### Computed density of states near the Fermi level, density and maximum atomic spin moment for crystals that contain chlorine

Below are the density of states near the Fermi level, density and maximum atomic spin moment of 13 crystals that contain chlorine, obtained from PBEsol calculations in GPAW.

| crystal | structure | DOS within 0.2 eV of the Fermi level (states/eV per atom) | density (g/cm³) | max. spin moment of an atom (μB) |
|---|---|---|---|---|
| HfTiCl6 | Fm-3m | 0.59 | 3.15 | 1.2 |
| FeCuCl4 | Cmmm | 0.69 | 3.59 | 3.6 |
| MnCuCl4 | Cmmm | 0.49 | 3.62 | 3.9 |
| CsCrCl3 | P6_3/mmc | 0.54 | 3.65 | 3.4 |
| NiCl3 | R-3c | 0.64 | 3.71 | 0.5 |
| Na2OsBr3Cl3 | Fmm2 | 0.51 | 3.93 | 1.3 |
| K2OsBr2Cl4 | Imm2 | 0.53 | 3.97 | 1.3 |
| K2OsBr3Cl3 | Fmm2 | 0.53 | 4.14 | 1.3 |
| CsTiICl2 | P4/mmm | 0.75 | 4.30 | 1.4 |
| Rb2OsBr3Cl3 | Fmm2 | 0.57 | 4.55 | 1.3 |
| Cs2OsBr3Cl3 | Fmm2 | 0.64 | 4.78 | 1.3 |
| Fe2AsCl | P-6m2 | 1.01 | 5.96 | 1.9 |
| Tl2OsBr3Cl3 | Fmm2 | 0.50 | 6.54 | 1.2 |

The maximum atomic spin moment and the density show no clear relation in this table. Splitting the table into the 6 crystals that contain osmium and the rest gives a mean maximum atomic spin moment of 1.3 μB for the first group and 2.3 μB for the second. Among these crystals, the maximum atomic spin moment is largest for MnCuCl4 (3.9 μB) and smallest for NiCl3 (0.5 μB).